The table holds 7 crystals that contain carbon. It lists their effective electron mass and effective hole mass. VASP was used to compute these with PBE+D3(BJ). The geometry of each crystal was first relaxed with PBE. The mean atomic mass is a property of the formula. The calculations do not produce it. Some of these crystals exist only on paper. Whether all of them can be made is not shown by such calculations.

| crystal | structure | electron mass (mₑ) | hole mass (mₑ) | mean atomic mass (u) |
|---|---|---|---|---|
| Na4GeCS6 | Cm | 1.40 | 3.034 | 31 |
| SiCO4 | C222_1 | 0.57 | 2.012 | 17 |
| Si5SnC6 | P31m | 0.40 | 0.646 | 28 |
| Si4SnC5 | P3m1 | 0.35 | 0.610 | 29 |
| Si4SnC5 | I-4m2 | 0.30 | 0.527 | 29 |
| Si3GePb4C8 | I-4m2 | 0.14 | 0.229 | 68 |
| SiGe3Pb4C8 | I-4m2 | 0.07 | 0.144 | 73 |

Na4GeCS6 has the largest effective electron mass in the table, at 1.40 mₑ. SiGe3Pb4C8 has the smallest, at 0.07 mₑ. The effective hole mass follows the order of the effective electron mass exactly. No crystal is out of place.